Below are the ionisation energy, band gap and electron affinity of 7 films that contain indium. All values were calculated with r2SCAN, using VASP.

| crystal | crystal structure | film | ionisation energy (eV) | band gap (eV) | electron affinity (eV) |
|---|---|---|---|---|---|
| Al2In3As5(11-20) | R3m | 6.3 Å | 5.35 | 0.741 | 4.61 |
| GaIn4P5(11-20) | R3m | 6.1 Å | 5.47 | 0.903 | 4.57 |
| GaIn2AsP2(010) | Cc | 18.5 Å | 5.36 | 1.318 | 4.04 |
| ZnIn4P4S(11-20) | R3m | 4.1 Å | 5.63 | 2.047 | 3.58 |
| Al2InN3(110) | Cmc2_1 | 14.7 Å | 5.53 | 2.096 | 3.43 |
| RbInTe2(101) | I4/mcm | 11.3 Å | 4.90 | 1.694 | 3.20 |
| Sc4InN5(110) | I4/mmm | 4.5 Å | 3.81 | 1.446 | 2.37 |

Highest value of electron affinity: Al2In3As5(11-20), 4.61 eV. Lowest value: Sc4InN5(110), 2.37 eV. In most cases, a crystal whose electron affinity is larger has a smaller band gap. Compare ZnIn4P4S(11-20) with Sc4InN5(110): the electron affinity is 3.58 eV and 2.37 eV, so ZnIn4P4S(11-20) has the larger electron affinity. The band gap of ZnIn4P4S(11-20) (2.047 eV) is nevertheless larger than that of Sc4InN5(110) (1.446 eV).